### Crystals of three elements: calculated minimum direct gaps

The following table summarises minimum direct gaps for 9 crystals of three elements. The values were computed in Elk at the LDA level. Relaxation of the structures had been carried out beforehand with PBE+D3(BJ). Unlike the other values, the mean atomic mass was not calculated but taken from the formula.

| crystal | structure | mean atomic mass (u) | minimum direct gap (eV) |
|---|---|---|---|
| Ga2TeSe | R3m | 86.5 | 0.19 |
| BiSbS3 | R3m | 85.4 | 0.28 |
| Mg2PI | R3m | 51.6 | 0.96 |
| MoTeSe | P6_3mc | 100.8 | 1.29 |
| GaSBr | Pmmn | 60.6 | 1.30 |
| W2Se3S | P3m1 | 106.1 | 1.31 |
| ZnCd2I6 | P-3m1 | 116.8 | 1.77 |
| YTeCl | P6_3mc | 84.0 | 1.89 |
| MgIBr | P3m1 | 77.0 | 2.95 |

Of the crystals listed, MgIBr has the largest minimum direct gap, at 2.95 eV, and Ga2TeSe the smallest, at 0.19 eV. The mean atomic mass and the minimum direct gap do not appear to be related in any clear way here. Averaged over the 3 crystals that contain iodine, the minimum direct gap is 1.89 eV. For the remaining crystals the average is 1.04 eV. BiSbS3 and YTeCl have nearly the same mean atomic mass (85.4 u and 84.0 u) but clearly different values of the minimum direct gap (0.28 eV and 1.89 eV).